**Table of gap between filled and empty levels, distance to the site's neighbours and change in volume per atom for point defects in crystals that contain oxygen**

Listed below are 8 point defects in crystals that contain oxygen together with their gap between filled and empty levels, distance to the site's neighbours and change in volume per atom. All values were calculated with PBEsol using VASP.

```
crystal     crystal structure                      defect  gap between filled and empty levels (eV)  mean distance to neighbours (Å)  change in volume (%)
Al2SiO5                  Pnma  Sn-doped, cell of 32 atoms                                      0.23                             2.05                   2.1
ScBiO3                    R3c  Hf-doped, cell of 30 atoms                                      0.00                             2.08                   0.6
Mg3Zn2O5                 C2/m  Ag-doped, cell of 30 atoms                                      0.21                             2.26                   2.1
GaHO2                  Pmn2_1  Ge-doped, cell of 32 atoms                                      0.00                             2.06                   2.4
ScAlIn2O6                  R3  Pb-doped, cell of 40 atoms                                      0.00                             2.31                   1.7
LiTa2AgO6                  R3  Mo-doped, cell of 40 atoms                                      0.00                             1.95                  -0.4
K2Al2Sb2O7              P-3m1  Si-doped, cell of 26 atoms                                      1.23                             1.66                  -1.4
In2Si2O7                 C2/m                     7.14% N                                      0.52                             1.68                   0.9
```

A tendency can be seen for the distance to the site's neighbours to be smaller in crystals whose gap between filled and empty levels is larger. Ag-doped Mg3Zn2O5 and Mo-doped LiTa2AgO6 go against this. Although the gap between filled and empty levels of Ag-doped Mg3Zn2O5 (0.21 eV) is larger than that of Mo-doped LiTa2AgO6 (0.00 eV), a larger distance to the site's neighbours is obtained for Ag-doped Mg3Zn2O5: 2.26 Å against 1.95 Å.